**Computed formation energy, mean nearest-neighbour distance and density for a set of crystals of space group R32 that contain oxygen**

Using MACE-MPA-0 calculations run in MACE 0.3.16, the formation energy, mean nearest-neighbour distance and density were determined for 12 crystals of space group R32 that contain oxygen. The results are shown below.

| crystal | formation energy (eV/atom) | mean nearest-neighbour distance (Å) | density (g/cm³) |
|---|---|---|---|
| LiP2HO6 | -1.5756 | 1.66 | 3.93 |
| YAuO3 | -1.6312 | 2.22 | 7.70 |
| GaIn3O6 | -1.7693 | 2.08 | 6.85 |
| BaAl2RuO6 | -2.0800 | 1.95 | 5.61 |
| BaCO3 | -2.3968 | 1.59 | 3.72 |
| YGa3B4O12 | -2.5280 | 1.52 | 4.47 |
| YAl2BO6 | -2.7720 | 1.70 | 4.26 |
| BaTiAl2O6 | -2.7838 | 1.93 | 4.95 |
| SrSc2NbO6 | -3.0490 | 2.02 | 4.65 |
| SrSc2TiO6 | -3.2201 | 1.98 | 4.12 |
| SrSc2ZrO6 | -3.3447 | 2.07 | 4.67 |
| LaY3O6 | -3.6324 | 2.27 | 5.34 |

The mean nearest-neighbour distance ranges from 1.52 Å for YGa3B4O12 to 2.27 Å for LaY3O6. The density and the mean nearest-neighbour distance broadly rise together. Where the density is higher, the mean nearest-neighbour distance is usually larger too. Comparing BaAl2RuO6 with SrSc2ZrO6 shows a departure from the tendency: BaAl2RuO6 has the higher density (5.61 g/cm³ versus 4.67 g/cm³) but the smaller mean nearest-neighbour distance (1.95 Å versus 2.07 Å).